A table of band gap and ionisation energy for films with (10-10) faces

The table we put together listed the band gap and ionisation energy of 11 films with (10-10) faces, all calculated with PBE in SIESTA 5.4.2.

<table>
<tr><th>crystal</th><th>crystal structure</th><th>film</th><th>band gap (eV)</th><th>ionisation energy (eV)</th></tr>
<tr><td>TiSiC2(10-10)</td><td>P6_3mc</td><td>13.8 Å</td><td>0.310</td><td>3.016</td></tr>
<tr><td>AlAuO2(10-10)</td><td>P6_3/mmc</td><td>5.1 Å</td><td>0.430</td><td>4.897</td></tr>
<tr><td>GaSb(10-10)</td><td>wurtzite</td><td>11.4 Å</td><td>0.498</td><td>4.386</td></tr>
<tr><td>SiPb(10-10)</td><td>wurtzite</td><td>3.8 Å</td><td>0.699</td><td>4.598</td></tr>
<tr><td>Sc2AlN3(10-10)</td><td>P-3m1</td><td>10.8 Å</td><td>0.915</td><td>3.665</td></tr>
<tr><td>CdS(10-10)</td><td>wurtzite</td><td>14.3 Å</td><td>1.524</td><td>5.912</td></tr>
<tr><td>Al6As5P(10-10)</td><td>P31m</td><td>12.1 Å</td><td>1.651</td><td>5.354</td></tr>
<tr><td>ZnSe(10-10)</td><td>–</td><td>14 Å, Se at the surface</td><td>1.703</td><td>5.708</td></tr>
<tr><td>AlP(10-10)</td><td>wurtzite</td><td>16.8 Å</td><td>1.808</td><td>5.491</td></tr>
<tr><td>ZnS(10-10)</td><td>wurtzite</td><td>13.3 Å</td><td>2.494</td><td>6.089</td></tr>
<tr><td>HfSiO4(10-10)</td><td>P6_3mc</td><td>5.1 Å</td><td>4.590</td><td>7.439</td></tr>
</table>

- HfSiO4(10-10) stood out with the highest ionisation energy of the set, 7.439 eV, and TiSiC2(10-10) with the lowest ionisation energy, 3.016 eV.
- There was a rough trend: a higher ionisation energy tended to come with a larger band gap.
- An exception we marked was AlAuO2(10-10). Its ionisation energy of 4.897 eV was higher than the 3.665 eV of Sc2AlN3(10-10), but its band gap of 0.430 eV came out smaller than the 0.915 eV of Sc2AlN3(10-10).